# Table of elastic constant C13, elastic constant C33 and elastic constant C12 for crystals that contain silver

Calculations with SevenNet-l3i5 in SevenNet give the elastic constant C13, elastic constant C33 and elastic constant C12 of 11 crystals that contain silver. The table collects the results.

| crystal | C13 (GPa) | C33 (GPa) | C12 (GPa) |
|---|---|---|---|
| AgReO4 (I4_1/a) | 27.48 | 50.26 | 11.6 |
| Mg14AgSb (P-6m2) | 34.59 | 51.97 | 33.9 |
| CuAgCl2 (P4/mmm) | 47.80 | 59.00 | 46.9 |
| In3AgP2Te2 (P-4m2) | 33.10 | 66.04 | 24.0 |
| Mn2AgAuAs2 (P-4m2) | 67.37 | 82.64 | 125.3 |
| Mg3Ag2P2Te (P4/mmm) | 44.32 | 86.77 | 47.2 |
| LiAg2AsO4 (I-42m) | 30.27 | 109.58 | 81.0 |
| AlAg2 (I4/mmm) | 85.21 | 114.19 | 97.0 |
| GaFe2Ag4Si (R-3m) | 88.67 | 151.70 | 105.2 |
| TaNbAg2O6 (R3) | 93.60 | 187.46 | 111.7 |
| LaAgO2 (R-3m) | 69.60 | 203.13 | 60.1 |

A trend is visible. Crystals with a higher elastic constant C13 mostly show a higher elastic constant C12. Compare CuAgCl2 and LiAg2AsO4. The elastic constant C13 of CuAgCl2 is higher, at 47.80 GPa against 30.27 GPa. Yet its elastic constant C12 is lower: 46.9 GPa against 81.0 GPa. The elastic constant C13 spans a range from 27.48 GPa for AgReO4 to 93.60 GPa for TaNbAg2O6. These calculations cannot tell us whether every crystal listed can be made. Some are known only on paper.